The table below lists 16 films that contain arsenic with their surface energy and mean nearest-neighbour distance. All values were calculated with CHGNet 0.3.0 in the chgnet package.

| crystal | crystal structure | film | surface energy (J/m²) | mean nearest-neighbour distance (Å) |
|---|---|---|---|---|
| Al2BAsP2(100) | Imm2 | 9.2 Å | 0.38 | 2.112 |
| Al5As3P2(11-20) | R3m | 6.0 Å | 0.49 | 2.381 |
| Mn2AlAs(100) | P2_1 | 14.1 Å | 0.84 | 2.394 |
| AlAs(110) | zinc blende | 4.0 Å | 0.46 | 2.416 |
| Al3SbAs2(11-20) | P3m1 | 10.3 Å | 0.36 | 2.479 |
| BaCo2As2(101) | I4/mmm | 11.4 Å | 0.59 | 2.495 |
| SrCo2As2(101) | I4/mmm | 3.8 Å | 0.83 | 2.502 |
| BaFe2As2(101) | I4/mmm | 11.4 Å | 0.54 | 2.503 |
| BaFeCoAs2(100) | I-4m2 | 5.8 Å | 0.62 | 2.512 |
| In3AsP2(100) | Imm2 | 6.3 Å | 0.19 | 2.536 |
| Nb2AsP(010) | Imm2 | 5.1 Å | 1.55 | 2.547 |
| WAs2(100) | C2/m | 12.0 Å | 0.65 | 2.581 |
| SrZn2As2(11-20) | P-3m1 | 4.3 Å | 0.31 | 2.607 |
| In2SbAs(11-20) | R3m | 8.9 Å | 0.13 | 2.677 |
| NaSn2As2(11-20) | R-3m | 6.1 Å | 0.22 | 2.725 |
| ErAs(110) | rock salt | 4.0 Å | 0.82 | 2.744 |

In this table there is no clear relation between mean nearest-neighbour distance and surface energy. Among these crystals, Nb2AsP(010) has the highest surface energy (1.55 J/m²) and In2SbAs(11-20) the lowest (0.13 J/m²). In3AsP2(100) and Nb2AsP(010) almost match in mean nearest-neighbour distance, at 2.536 Å and 2.547 Å, but differ clearly in surface energy, at 0.19 J/m² and 1.55 J/m².